The work function, net spin moment per atom and density of states near the Fermi level of films that contain palladium

The following table gives calculated work function, net spin moment per atom and density of states near the Fermi level for 11 films that contain palladium. The calculations used PBEsol as implemented in VASP.

| crystal | crystal structure | film | work function (eV) | net moment per atom (μB) | DOS within 0.2 eV of the Fermi level (states/eV per atom) |
|---|---|---|---|---|---|
| Co2PdPt(001) | – | 9 Å, Pt at the surface | 5.4 | 1.159 | 1.2 |
| Ni3Pd(110) | Pmmm | 6.2 Å | 5.2 | 0.636 | 1.8 |
| CoNi2Pd2(110) | I4mm | 5.6 Å | 5.0 | 0.811 | 1.6 |
| Ni2CuPd(001) | – | 9 Å, Cu at the surface | 4.8 | 0.356 | 1.5 |
| Co4Pd3(100) | – | 10 Å, Pd at the surface | 4.7 | 1.161 | 1.1 |
| Fe3CoNiPd(010) | Cm | 3.6 Å | 4.7 | 1.961 | 1.2 |
| CoPd(100) | Pmmn | 5.3 Å | 4.7 | 1.133 | 1.0 |
| Co3Pd(100) | Imm2 | 6.4 Å | 4.6 | 1.465 | 1.3 |
| Mn3AuPd2(010) | Cmmm | 18.1 Å | 4.4 | 2.139 | 0.7 |
| CoPdSn2(10-10) | P-3m1 | 3.4 Å | 4.4 | 0.268 | 1.2 |
| Mn2AgPdAs2(001) | P-4m2 | 6.5 Å | 4.2 | 1.497 | 0.3 |

Of all entries, the highest density of states near the Fermi level belongs to Ni3Pd(110) (1.8 states/eV per atom) and the lowest density of states near the Fermi level to Mn2AgPdAs2(001) (0.3 states/eV per atom). In most pairs of crystals, the one whose work function is larger also has the higher density of states near the Fermi level.

Take Co2PdPt(001) and Ni2CuPd(001). The work function of Co2PdPt(001) is larger, 5.4 eV against 4.8 eV, but its density of states near the Fermi level, 1.2 states/eV per atom, is lower than that of Ni2CuPd(001), 1.5 states/eV per atom. Likewise, CoPd(100) and CoPdSn2(10-10) do not follow the pattern. With 4.7 eV, CoPd(100) has the larger work function of the two, compared with 4.4 eV for CoPdSn2(10-10), yet the density of states near the Fermi level of CoPd(100) (1.0 states/eV per atom) is lower than that of CoPdSn2(10-10) (1.2 states/eV per atom).